Computed minimum direct gap and ionisation energy of films that contain oxygen

The following table holds the minimum direct gap and ionisation energy of 10 films that contain oxygen. All values come from calculations with HSE06@PBE in GPAW. We first relax all structures with PBEsol and then run the calculations on them.

```
crystal           crystal structure                   film  minimum direct gap (eV)  ionisation energy (eV)
MgO(10-10)                 P6_3/mmc                  9.1 Å                    4.635                    6.56
Al2O3(11-20)                   R-3c                  7.2 Å                    4.995                    8.28
NbGaO4(100)                   I-4m2                  5.7 Å                    3.930                    7.72
Zn2Cd2S3O(11-20)                  –  8 Å, O at the surface                    2.963                    6.76
YTaO4(100)                     P2_1                 10.2 Å                    4.854                    7.97
LiBeBO3(010)                    P-1                 11.9 Å                    6.460                    7.47
NaLiAl2O4(010)                 C2/m                  5.7 Å                    5.202                    6.87
Mg2Pt3O8(0001)                 R-3m                  9.7 Å                    3.539                    8.34
MgTaNbO6(100)               P-42_1m                  4.7 Å                    5.127                    9.24
HfO2(100)                  P4_2/nmc                  7.1 Å                    5.592                    6.98
```

MgTaNbO6(100) gives the highest ionisation energy, 9.24 eV. At the other end, MgO(10-10) gives 6.56 eV. In this table the ionisation energy and the minimum direct gap show no clear relation.